### Computed values for crystals of space group Immm: density of states near the Fermi level and volume per atom

Using PBE as implemented in CP2K 2026.2, the density of states near the Fermi level and volume per atom were computed for 10 crystals of space group Immm. The table summarizes these values. While the other quantities were calculated, the mean atomic mass is obtained simply from the formula.

| crystal | DOS within 0.2 eV of the Fermi level (states/eV per atom) | volume per atom (Å³) | mean atomic mass (u) |
|---|---|---|---|
| Ni2IrSi6 | 0.2 | 14.07 | 53.12 |
| InSbSe3 | 0.4 | 26.28 | 94.70 |
| CuAg3Sn2 | 0.4 | 20.49 | 104.10 |
| Ti3CN2 | 0.4 | 9.80 | 30.60 |
| Hf2TiNb2N5 | 0.4 | 10.88 | 66.07 |
| Ta2NbV2C5 | 0.5 | 10.45 | 61.67 |
| Co2RuSi6 | 0.5 | 13.60 | 43.05 |
| TaVSi2 | 0.6 | 14.46 | 72.02 |
| NbPS | 0.6 | 16.37 | 51.98 |
| AlMo3 | 0.8 | 15.66 | 78.71 |

In general, the volume per atom is larger where the mean atomic mass is higher, with some exceptions. A case that does not fit is that of Hf2TiNb2N5 and NbPS. The mean atomic mass is 66.07 u for Hf2TiNb2N5 and 51.98 u for NbPS, and the volume per atom is 10.88 Å³ and 16.37 Å³, so the crystal with the higher mean atomic mass here has the smaller volume per atom. Of all the entries, Ti3CN2 shows the smallest volume per atom and InSbSe3 the largest, with values of 9.80 Å³ and 26.28 Å³ respectively.